# Volume per atom and density computed for crystals that contain rubidium

The table below lists the volume per atom and density of 15 crystals that contain rubidium, calculated with SevenNet-0 in SevenNet 0.13.0. The mean atomic mass follows from the formula alone and is not computed.

```
crystal            structure  mean atomic mass (u)  volume per atom (Å³)  density (g/cm³)
RbC8                    Fddd                    20                 13.74            2.437
RbLaHf2O6               Amm2                    68                 14.27            7.883
RbLaZrHfO6                Cm                    59                 14.59            6.715
RbVCuN2                P-4m2                    46                 16.15            4.688
Rb2Zr2O5              P4/mmm                    48                 17.44            4.584
RbLuO2                  R-3m                    73                 18.44            6.583
Rb2ScInF6              Fm-3m                    44                 20.31            3.637
Rb2PbO3               Cmc2_1                    71                 21.41            5.509
Rb3AuO2                 R-3c                    81                 26.57            5.056
Rb2YAuCl6              Fm-3m                    67                 31.33            3.549
Rb3K3Ag2O2             P-4m2                    62                 33.22            3.106
RbBa4Sb3O             I4/mcm                   113                 38.39            4.883
CsRbPb2Br6            P4/mmm                   111                 43.08            4.287
RbPbI3      cubic perovskite                   135                 51.93            4.306
RbK2BiI6               Fm-3m                   113                 54.74            3.440
```

Crystals with a larger volume per atom tend to have a higher mean atomic mass as well. Compare Rb2ScInF6 and RbLaHf2O6: the volume per atom is 20.31 Å³ for Rb2ScInF6 and 14.27 Å³ for RbLaHf2O6, so Rb2ScInF6 has the larger volume per atom. Its mean atomic mass, however, is lower: 44 u against 68 u. At one end of the volume per atom range stands RbK2BiI6 with 54.74 Å³. At the other end stands RbC8 with 13.74 Å³.